Table of density and mean nearest-neighbour distance for crystals of three elements

Using SevenNet 0.13.0 and SevenNet-0, the density and mean nearest-neighbour distance were calculated for 15 crystals of three elements, as listed in the table below. Unlike the other columns, the mean atomic mass is not computed but simply read off from the formula.

```
crystal                density (g/cm³)  mean nearest-neighbour distance (Å)  mean atomic mass (u)
Al2Si2O7 (C2/c)                    3.1                                 1.66                 20.19
K2CO3 (C2/c)                       2.3                                 1.80                 23.03
Li3VO4 (Pmn2_1)                    2.5                                 1.84                 16.97
GdVO4 (I4_1/amd)                   5.3                                 1.85                 45.36
TaO2F (P4/mmm)                     6.2                                 1.97                 57.99
WMoC2 (P-6m2)                     12.0                                 2.20                 75.95
LiLaO2 (P3m1)                      4.4                                 2.27                 44.46
Co3NiSi8 (C2/m)                    4.9                                 2.31                 38.35
Nb2GeC (P6_3/mmc)                  7.7                                 2.35                 67.61
KAgF3 (I4/mcm)                     4.0                                 2.38                 40.79
Na3CeF6 (Fm-3m)                    3.0                                 2.42                 32.31
SiGeSn2 (Imm2)                     4.9                                 2.54                 84.53
HfTaSi4 (Pmma)                     8.3                                 2.56                 78.63
In2TeS (Pmn2_1)                    5.6                                 2.70                 97.32
InAuPd (half-Heusler)             10.7                                 2.76                139.40
```

As a rule, the mean atomic mass and the mean nearest-neighbour distance go up together here, though not in every case. TaO2F and Na3CeF6 go against this: TaO2F has a mean atomic mass of 57.99 u and Na3CeF6 one of 32.31 u, but the mean nearest-neighbour distance is 1.97 Å for TaO2F and 2.42 Å for Na3CeF6, so that of TaO2F is smaller. WMoC2 and KAgF3 are a further exception. WMoC2 has the higher mean atomic mass (75.95 u against 40.79 u), yet its mean nearest-neighbour distance is smaller (2.20 Å against 2.38 Å). The mean nearest-neighbour distance ranges from 1.66 Å for Al2Si2O7 up to 2.76 Å for InAuPd.